### Computed maximum atomic spin moment and band gap on the k-point mesh for selected crystals of four elements

For this exercise, the maximum atomic spin moment and band gap on the k-point mesh of 9 crystals of four elements were calculated with r2SCAN, using VASP, and collected in the table below. All crystal structures had been relaxed beforehand with PBE+U. A gap below 0.1 eV counts as zero. The column for mean atomic mass did not come from the calculations. It was worked out from the formula.

| crystal | structure | mean atomic mass (u) | max. spin moment of an atom (μB) | gap on the k-point mesh (eV) |
|---|---|---|---|---|
| La4TlCoO8 | Cmmm | 67.64 | 2.35 | 0.00 |
| NaCrTl2F6 | Fm-3m | 59.77 | 2.86 | 3.12 |
| Fe4Hg3O6F6 | I-42m | 54.48 | 3.84 | 0.24 |
| TiTlCoO4 | Pnma | 53.60 | 2.75 | 0.00 |
| CaNi3Sn4O12 | Im-3 | 44.15 | 1.68 | 1.17 |
| YVFeO4 | P2_1/m | 37.10 | 3.68 | 0.00 |
| Sr3CaV2O9 | P-62c | 36.59 | 0.00 | 2.26 |
| Mg2Nb2MnO8 | C2/c | 32.10 | 4.51 | 2.38 |
| LiV2Cu3F12 | Cmmm | 29.30 | 1.83 | 0.00 |

Sorting the crystals by band gap on the k-point mesh left their maximum atomic spin moment values in no recognisable order. It should be kept in mind that calculations like these do not show whether all of these crystals can be made. Some exist only on paper.